For 9 crystals that contain zirconium we collect here the formation energy and volume per atom, obtained from calculations with PBEsol in the unnamed plane-wave code. It should be kept in mind that the mean atomic mass follows from the formula alone and is not a computed result.

```json
[
  {"crystal": "ZrNbO4 (C2/m)", "formation energy (eV/atom)": -3.0000, "volume per atom (Å³)": 13.2, "mean atomic mass (u)": 41},
  {"crystal": "Zr2SO3 (Pmn2_1)", "formation energy (eV/atom)": -2.8492, "volume per atom (Å³)": 11.8, "mean atomic mass (u)": 44},
  {"crystal": "ZrTi2VN2 (Amm2)", "formation energy (eV/atom)": -1.2776, "volume per atom (Å³)": 12.5, "mean atomic mass (u)": 44},
  {"crystal": "Zr3HfSi8 (P-1)", "formation energy (eV/atom)": -0.7378, "volume per atom (Å³)": 16.2, "mean atomic mass (u)": 56},
  {"crystal": "ZrTi2Co2 (I4/mmm)", "formation energy (eV/atom)": 0.0229, "volume per atom (Å³)": 15.5, "mean atomic mass (u)": 61},
  {"crystal": "Zr4As3N (Pm-3m)", "formation energy (eV/atom)": -0.9702, "volume per atom (Å³)": 18.0, "mean atomic mass (u)": 75},
  {"crystal": "ZrInNi2 (P6_3/mmc)", "formation energy (eV/atom)": -0.4346, "volume per atom (Å³)": 15.6, "mean atomic mass (u)": 81},
  {"crystal": "ZrHfSe4 (P-4m2)", "formation energy (eV/atom)": -1.0650, "volume per atom (Å³)": 23.1, "mean atomic mass (u)": 98},
  {"crystal": "ZrHf3Se8 (Amm2)", "formation energy (eV/atom)": -1.0464, "volume per atom (Å³)": 23.0, "mean atomic mass (u)": 105}
]
```

The volume per atom and the mean atomic mass broadly go together: where the volume per atom is larger, the mean atomic mass is usually higher as well. Compare ZrNbO4 with Zr2SO3. Although ZrNbO4 has the larger volume per atom (13.2 Å³ versus 11.8 Å³), its mean atomic mass of 41 u is lower than that of Zr2SO3, which is 44 u. The 3 crystals that contain hafnium have a mean volume per atom of 20.8 Å³, the others one of 14.4 Å³. In this set, no crystal exceeds ZrHfSe4 in volume per atom (23.1 Å³), and none falls below Zr2SO3 (11.8 Å³).